Given: the density of states near the Fermi level, maximum shift of a host atom and defect formation energy of 10 hydrogen interstitials in crystals that contain carbon, as calculated with r2SCAN in the unnamed code.

```
crystal    crystal structure                            defect  DOS within 0.4 eV of the Fermi level (states/eV per atom)  max. shift of a host atom (Å)  defect formation energy (eV)
CaB3C3                   R3m  H interstitial, cell of 29 atoms                                                       0.23                           0.59                          1.40
Si3GeSnC3                R3m  H interstitial, cell of 33 atoms                                                       0.08                           0.27                          0.72
Zr5C3N2                 R-3m  H interstitial, cell of 41 atoms                                                       0.23                           0.10                          1.14
HfTaC2                  R-3m  H interstitial, cell of 29 atoms                                                       0.25                           0.09                          1.66
Ti4TaC4                 I4/m  H interstitial, cell of 37 atoms                                                       0.35                           0.06                         -0.61
Nb2W2CN3                  Pm  H interstitial, cell of 25 atoms                                                       0.27                           0.06                          1.39
TaMoC2                 P-6m2  H interstitial, cell of 37 atoms                                                       0.44                           0.06                         -0.27
TaNbCN                  Pmm2  H interstitial, cell of 33 atoms                                                       0.45                           0.05                         -0.15
Re2C                P6_3/mmc  H interstitial, cell of 25 atoms                                                       0.23                           0.02                          0.65
Hf6C5                   C2/m  H interstitial, cell of 34 atoms                                                       0.22                           0.02                         -0.70
```

Where the maximum shift of a host atom is larger, the defect formation energy tends to be higher as well. An exception: the H interstitial in Ti4TaC4 has a larger maximum shift of a host atom than the H interstitial in Re2C (0.06 Å against 0.02 Å), and still its defect formation energy of -0.61 eV is lower than that of the H interstitial in Re2C, 0.65 eV. Another exception follows from the H interstitial in Si3GeSnC3 and the H interstitial in HfTaC2. Although the H interstitial in Si3GeSnC3 has a larger maximum shift of a host atom (0.27 Å, against 0.09 Å for the H interstitial in HfTaC2), its defect formation energy is lower: 0.72 eV against 1.66 eV.

Each defect is neutral, and its energy is taken for atoms exchanged with the pure elements.